Calculated change in volume per atom and distance to the site's neighbours of zinc-doped crystals

The values in the table come from PBE calculations in the unnamed code and give the change in volume per atom and distance to the site's neighbours of 12 zinc-doped crystals.

```
crystal       crystal structure                      defect  change in volume (%)  mean distance to neighbours (Å)
Mg5Al3                     Amm2  Zn-doped, cell of 64 atoms                −0.132                           3.0417
Al4Ga4Sb5As3                 Cm  Zn-doped, cell of 32 atoms                −0.630                           2.5934
AlGaInN3                     Cm  Zn-doped, cell of 24 atoms                −2.443                           2.0295
AlGa2InO6                    Cm  Zn-doped, cell of 30 atoms                 0.738                           1.9330
GaInAs2                    Amm2  Zn-doped, cell of 32 atoms                −0.425                           2.4860
AlGa2In2As5                 R3m  Zn-doped, cell of 40 atoms                −0.376                           2.5047
TiTaAlC                   P-3m1  Zn-doped, cell of 32 atoms                 0.108                           2.9803
Co2NiSi6                  P-3m1  Zn-doped, cell of 36 atoms                 0.816                           2.4299
GaAlN2                     P3m1  Zn-doped, cell of 32 atoms                 0.263                           2.0086
ScInN2                     R-3m  Zn-doped, cell of 32 atoms                −1.104                           2.3221
InCuSe2                   P-4m2  Zn-doped, cell of 32 atoms                −1.775                           2.5018
In3Sn                      Cmmm  Zn-doped, cell of 32 atoms                −1.114                           3.3153
```

Zn-doped Co2NiSi6 has the largest change in volume per atom in the table, 0.816 %, and Zn-doped AlGaInN3 has the smallest, −2.443 %. Across the table, the change in volume per atom gives no clear indication of the distance to the site's neighbours. Zn-doped ScInN2 and Zn-doped In3Sn have nearly the same change in volume per atom, −1.104 % and −1.114 %, but their distance to the site's neighbours differs clearly: 2.3221 Å against 3.3153 Å.